The maximum shift of a host atom and defect formation energy of point defects in crystals that contain nitrogen

The following table gathers 7 point defects in crystals that contain nitrogen. For each of them, the maximum shift of a host atom and defect formation energy were obtained by calculation with PET-OMat-S+D3(BJ) in UPET.

<table>
<tr><th>crystal</th><th>crystal structure</th><th>defect</th><th>max. shift of a host atom (Å)</th><th>defect formation energy (eV)</th></tr>
<tr><td>Si3Ge3N8</td><td>R3</td><td>Ge-on-Si antisite, cell of 28 atoms</td><td>0.10</td><td>2.337</td></tr>
<tr><td>Ge2SiN4</td><td>I-42d</td><td>Ge vacancy, cell of 27 atoms</td><td>0.13</td><td>8.218</td></tr>
<tr><td>YScIn2N4</td><td>Pmmm</td><td>In vacancy, cell of 31 atoms</td><td>0.17</td><td>4.088</td></tr>
<tr><td>ZrIN</td><td>R-3m</td><td>Zr vacancy, cell of 23 atoms</td><td>0.18</td><td>9.807</td></tr>
<tr><td>GaIn3N4</td><td>P3m1</td><td>N vacancy (site 3 of 4), cell of 31 atoms</td><td>0.31</td><td>2.039</td></tr>
<tr><td>LiH2N</td><td>I-4</td><td>Li vacancy (14-fold site), cell of 31 atoms</td><td>0.71</td><td>3.210</td></tr>
<tr><td>V3Ga3N8</td><td>Pm</td><td>V vacancy (site 1 of 3), cell of 27 atoms</td><td>1.17</td><td>7.811</td></tr>
</table>

The largest maximum shift of a host atom in the table belongs to the V vacancy in V3Ga3N8 (1.17 Å), the smallest to the Ge-on-Si antisite in Si3Ge3N8 (0.10 Å). Between the maximum shift of a host atom and the defect formation energy no clear relation can be seen in this table. The defects are neutral, and their energies are for atoms exchanged with the pure elements.